**Mean nearest-neighbour distance and minimum direct gap in a set of crystals that contain sulfur**

The table below lists the mean nearest-neighbour distance and minimum direct gap of 9 crystals that contain sulfur, as calculated with vdW-DF-cx in SIESTA.

| crystal | mean nearest-neighbour distance (Å) | minimum direct gap (eV) |
|---|---|---|
| Pb4Sb2Te2S5 (R-3m) | 2.973 | 0.256 |
| Tl3AsS3 (R3m) | 2.631 | 0.670 |
| SnSeS (P6_3mc) | 2.673 | 0.807 |
| GeSnS4 (P-3m1) | 2.532 | 1.017 |
| ZnCd2SeS2 (Imm2) | 2.441 | 1.183 |
| Zn2SeS (Pmn2_1) | 2.382 | 1.634 |
| WSeS (P6_3mc) | 2.467 | 1.731 |
| AlAgS2 (I-42d) | 2.348 | 2.032 |
| ZnS (wurtzite) | 2.329 | 2.427 |

As the minimum direct gap increases, the mean nearest-neighbour distance mostly decreases. SnSeS and Tl3AsS3 form an exception: with minimum direct gap values of 0.807 eV and 0.670 eV, the mean nearest-neighbour distance of SnSeS (2.673 Å) is larger than that of Tl3AsS3 (2.631 Å).